Calculated lattice parameter a and longitudinal speed of sound of crystals with the zinc-blende structure

Calculated with PBEsol+D3 in SIESTA 5.4.2, the lattice parameter a and longitudinal speed of sound of 10 crystals with the zinc-blende structure are collected in the table below.

```
crystal   a (Å)  longitudinal speed of sound (km/s)
InSb     6.5104                               3.575
ZnS      5.3496                               5.973
InP      5.8817                               4.776
MgO      4.5906                               7.873
GaN      4.4979                               7.166
GaSb     6.1151                               4.124
InAs     6.0761                               4.069
GaAs     5.6695                               4.924
ZnO      4.5400                               5.189
BP       4.5382                              11.204
```

The highest longitudinal speed of sound in the table belongs to BP (11.204 km/s), the lowest to InSb (3.575 km/s). Lattice parameter a and longitudinal speed of sound tend to move in opposite directions here, with some exceptions. One exception: ZnS has the larger lattice parameter a (5.3496 Å against 4.5400 Å for ZnO), yet its longitudinal speed of sound (5.973 km/s) is higher than that of ZnO (5.189 km/s).